## Formation energy, effective hole mass and band gap across crystals of space group Cmcm, computed values

For 17 crystals of space group Cmcm we computed the formation energy, effective hole mass and band gap with PBEsol in the unnamed plane-wave code, and the results are collected in the table. We list the mean atomic mass as well, but it is fixed by the formula and not computed in these runs.

\begin{tabular}{lrrrr}
\hline
crystal & formation energy (eV/atom) & hole mass (mₑ) & mean atomic mass (u) & band gap (eV) \\
\hline
SrZnTeO & -1.3842 & 0.321 & 74.1 & 0.58 \\
Y2TlCuS4 & -1.5068 & 0.662 & 71.7 & 0.72 \\
NaY2CuS4 & -1.6831 & 0.640 & 49.1 & 0.85 \\
KY2CuS4 & -1.7344 & 0.639 & 51.1 & 0.87 \\
RbY2CuS4 & -1.7257 & 0.640 & 56.9 & 0.89 \\
ScBiSeO2 & -1.9566 & 0.455 & 73.0 & 0.93 \\
BaCdSO & -1.6527 & 0.620 & 74.4 & 1.63 \\
KAuS & -0.7328 & 0.826 & 89.4 & 1.92 \\
TlAg2I3 & -0.4663 & 0.767 & 133.5 & 2.02 \\
CsAg2I3 & -0.8286 & 0.781 & 121.6 & 2.22 \\
BaMgSO & -2.2682 & 0.748 & 52.4 & 2.41 \\
SrBiIO2 & -1.9524 & 1.714 & 91.1 & 2.78 \\
Na2CrO4 & -1.9686 & 3.371 & 23.1 & 2.81 \\
BaScIO2 & -2.8369 & 0.691 & 68.2 & 2.95 \\
TiAl2O5 & -3.0897 & 1.028 & 22.7 & 3.02 \\
BiPO4 & -2.0074 & 0.717 & 50.7 & 3.78 \\
ZrAl2O5 & -3.1573 & 1.126 & 28.1 & 4.77 \\
\hline
\end{tabular}

The largest effective hole mass belongs to Na2CrO4 (3.371 mₑ), the smallest effective hole mass to SrZnTeO (0.321 mₑ). A larger effective hole mass is usually found in the crystals with a larger band gap, although not in every case. The tendency does not hold for BaScIO2 and KAuS. The band gap of BaScIO2 is larger, 2.95 eV compared with 1.92 eV, but its effective hole mass, 0.691 mₑ, is smaller than that of KAuS, 0.826 mₑ.